**Lattice parameter b, lattice parameter c, density and band gap computed for crystals of space group Fmm2 that contain selenium**

For 7 crystals of space group Fmm2 that contain selenium, the lattice parameter b, lattice parameter c, density and band gap were calculated at the PBE level using GPAW. The results are collected in the following table.

| crystal | b (Å) | c (Å) | density (g/cm³) | band gap (eV) |
|---|---|---|---|---|
| Zn2Hg2TeSe3 | 8.6228 | 12.334 | 6.6 | 0.000 |
| Zn2Pb2TeSe3 | 8.9055 | 13.641 | 5.8 | 0.514 |
| Ga2In2Te3Se | 11.9228 | 12.037 | 5.7 | 0.000 |
| FeCu2SnSe4 | 8.1621 | 11.357 | 5.4 | 0.000 |
| Zn2Cd2TeSe3 | 8.5678 | 12.212 | 5.4 | 0.633 |
| Mg2Zn2TeSe3 | 8.4652 | 11.994 | 4.2 | 1.551 |
| Li3PSe2S2 | 8.2050 | 10.371 | 2.6 | 2.243 |

In general, the higher the density, the smaller the band gap, although the trend is not strict. The trend does not hold for every pair. Zn2Pb2TeSe3 has the higher density (5.8 g/cm³ against 5.4 g/cm³), yet its band gap is larger than that of FeCu2SnSe4 (0.514 eV against 0.000 eV).